### How crystals of 5 elements compare: longitudinal speed of sound, density, bulk modulus and Young's modulus

We calculated the longitudinal speed of sound, density, bulk modulus and Young's modulus of 11 crystals of 5 elements. The method was MACE-MPA-0, and the program was MACE. The results fill the table below.

```
crystal         structure  longitudinal speed of sound (km/s)  density (g/cm³)  bulk modulus (GPa)  Young's modulus (GPa)
HfSiGeSnO8           Cmmm                                 7.3            6.830              209.50                 292.12
CoNi5PdIrSi8           Pm                                 6.0            7.167              164.13                 188.09
Ti2MnAl2FePd2       P-4m2                                 5.5            7.100              134.49                 157.96
Na2Li2TaNb3O12         R3                                 5.6            4.964               92.79                 122.16
SiGeSnPb2C3          Pmm2                                 4.2            7.461               87.02                  90.52
BaSrCd2As4O14          P1                                 4.4            4.903               57.60                  68.81
Al2In4B2Sb7As        Amm2                                 3.8            5.245               51.46                  51.07
GaCd2AgSe2S2         Fmm2                                 3.7            4.969               47.13                  41.66
Cu2GePbSe2S2           C2                                 3.2            5.739               44.22                  27.58
NaLiNbSbS6             R3                                 3.7            2.953               25.77                  28.44
CsRbCa2Y2Te6         Amm2                                 2.5            4.222               15.83                  20.40
```

The density ranges from 2.953 g/cm³ for NaLiNbSbS6 up to 7.461 g/cm³ for SiGeSnPb2C3. As a rule, the density goes up with the bulk modulus. It is a tendency, not a law.

HfSiGeSnO8 and SiGeSnPb2C3 go against the trend. The bulk modulus is 209.50 GPa for HfSiGeSnO8 and 87.02 GPa for SiGeSnPb2C3. But the density is 6.830 g/cm³ for HfSiGeSnO8 and 7.461 g/cm³ for SiGeSnPb2C3, so it is lower for HfSiGeSnO8. A further case involves Na2Li2TaNb3O12 and Cu2GePbSe2S2. With a bulk modulus of 92.79 GPa, Na2Li2TaNb3O12 is ahead of Cu2GePbSe2S2, which has 44.22 GPa. But the density of Na2Li2TaNb3O12 comes to 4.964 g/cm³, and that of Cu2GePbSe2S2 to 5.739 g/cm³. So the density of Na2Li2TaNb3O12 is lower. The 3 crystals that contain silicon have a mean density of 7.153 g/cm³. The others average 5.012 g/cm³.